### Films with (001) faces: calculated mean nearest-neighbour distance and net spin moment per atom

The table lists the mean nearest-neighbour distance and net spin moment per atom of 7 films with (001) faces, calculated with PBE in the unnamed plane-wave code.

| crystal | crystal structure | film | mean nearest-neighbour distance (Å) | net moment per atom (μB) |
|---|---|---|---|---|
| FeSiO3(001) | C2/c | 5.0 Å | 1.7115 | 0.800 |
| Cr3Te4(001) | C2/m | 12.3 Å | 2.6734 | 1.431 |
| CrCoSi2(001) | P2_1 | 4.6 Å | 2.3356 | 0.751 |
| Fe(001) | bcc | 4.3 Å | 2.4479 | 2.814 |
| VO2(001) | rutile | 4.3 Å | 1.8090 | 0.111 |
| MnTe2(001) | Fd-3m | 8.2 Å | 2.6388 | 1.018 |
| Co2Cu(001) | P2/m | 6.2 Å | 2.4343 | 1.155 |

The mean nearest-neighbour distance ranges from 1.7115 Å for FeSiO3(001) to 2.6734 Å for Cr3Te4(001). Crystals with a larger net spin moment per atom tend to have a larger mean nearest-neighbour distance. The tendency does not hold for FeSiO3(001) relative to CrCoSi2(001): with 0.800 μB against 0.751 μB, FeSiO3(001) has the larger net spin moment per atom, but its mean nearest-neighbour distance of 1.7115 Å is smaller than that of CrCoSi2(001), 2.3356 Å.